The table lists the volume per atom and density of 10 crystals that contain lutetium, calculated with PBEsol in VASP.

```
crystal   structure  volume per atom (Å³)  density (g/cm³)
LuAg3         Fm-3m                 18.86            10.97
LuSi2        P6/mmm                 17.56             7.29
LuBi      rock salt                 28.97            11.00
Lu2Tl      P6_3/mmc                 25.51            12.03
LuInNi4       F-43m                 13.65            10.64
Ca3Lu    Cu3Au type                 36.97             3.31
LuAsF6          R-3                 10.90             6.93
LuSe      rock salt                 21.50             9.81
LuPbBr5      P4/mmm                 27.19             6.82
LuPd      CsCl type                 19.56            11.94
```

The density and the volume per atom did not show any consistent trend with respect to each other in this set. Each density followed from the mean atomic mass and the volume per atom. The mass in u was divided by the volume in Å³, and the factor 1.6605 converted the result to g/cm³. The density ranged from 3.31 g/cm³ for Ca3Lu to 12.03 g/cm³ for Lu2Tl.